Below are 7 crystals of space group P4/mmm with their density and volume per atom. All values were calculated in GPAW 26.7.0 at the PBE level.

| crystal | density (g/cm³) | volume per atom (Å³) |
|---|---|---|
| CsTlI2Br | 4.8 | 46.4 |
| AlCu3 | 7.1 | 12.6 |
| HfSiCN | 8.5 | 11.4 |
| HfSnSe4 | 6.7 | 25.2 |
| Cs6BiSb | 4.5 | 52.3 |
| Ce2AlFeO6 | 6.9 | 11.0 |
| Ca2SbF | 3.6 | 25.3 |

There is a general tendency here for a larger volume per atom to go with a lower density. Against the trend, CsTlI2Br has a density of 4.8 g/cm³, higher than the 3.6 g/cm³ of Ca2SbF, even though its volume per atom of 46.4 Å³ is larger than the 25.3 Å³ of Ca2SbF. Mean atomic mass: 134 u for CsTlI2Br, 55 u for Ca2SbF. The heavier atoms of CsTlI2Br outweigh its larger volume per atom, which makes it the denser crystal. The volume per atom hardly differs between HfSnSe4 (25.2 Å³) and Ca2SbF (25.3 Å³), yet the density does: 6.7 g/cm³ against 3.6 g/cm³. HfSiCN has the highest density, at 8.5 g/cm³. Ca2SbF has the lowest, at 3.6 g/cm³.